**Maximum shift of a host atom and maximum gap near the Fermi level of gallium interstitials**

Calculations with PBEsol in VASP supply the maximum shift of a host atom and maximum gap near the Fermi level of 16 gallium interstitials, which the following table sets side by side.

| crystal | crystal structure | defect | max. shift of a host atom (Å) | max. gap near the Fermi level (eV) |
|---|---|---|---|---|
| AlGa2As2P | Pm | Ga interstitial, cell of 25 atoms | 0.2 | 0.33 |
| Ga2CS | R3m | Ga interstitial, cell of 29 atoms | 0.2 | 0.34 |
| Ga2InP3 | P3m1 | Ga interstitial, cell of 25 atoms | 0.1 | 0.35 |
| Ga2CuAgO4 | P-6m2 | Ga interstitial, cell of 33 atoms | 1.8 | 0.38 |
| Al4GaInAs6 | C222 | Ga interstitial, cell of 25 atoms | 2.4 | 0.38 |
| GaIn5N6 | P3m1 | Ga interstitial, cell of 37 atoms | 1.3 | 0.39 |
| AlGa2AsP2 | P3m1 | Ga interstitial, cell of 25 atoms | 0.2 | 0.46 |
| Sr6GaN5 | P6_3/mcm | Ga interstitial, cell of 25 atoms | 2.4 | 0.48 |
| Al2GaInSe6 | Pm | Ga interstitial, cell of 31 atoms | 1.3 | 0.50 |
| GaAlP2 | R3m | Ga interstitial, cell of 29 atoms | 0.1 | 0.53 |
| GaP | zinc blende | Ga interstitial, cell of 33 atoms | 0.1 | 0.57 |
| GaN | wurtzite | Ga interstitial, +1% biaxial strain in the (0001) plane, cell of 37 atoms | 0.8 | 0.64 |
| Ga4As3P | Pmm2 | Ga interstitial, cell of 33 atoms | 0.2 | 0.72 |
| AlGaIn2P4 | Pmm2 | Ga interstitial, cell of 33 atoms | 0.1 | 0.76 |
| AlGa3P4 | Pmm2 | Ga interstitial, cell of 33 atoms | 0.3 | 1.04 |
| GaAl3N4 | P3m1 | Ga interstitial, +3% biaxial strain in the (0001) plane, cell of 33 atoms | 0.9 | 1.32 |

The largest maximum gap near the Fermi level belongs to the Ga interstitial in GaAl3N4 (1.32 eV) and the smallest to the Ga interstitial in AlGa2As2P (0.33 eV). The maximum gap near the Fermi level and the maximum shift of a host atom show no clear relation in this table.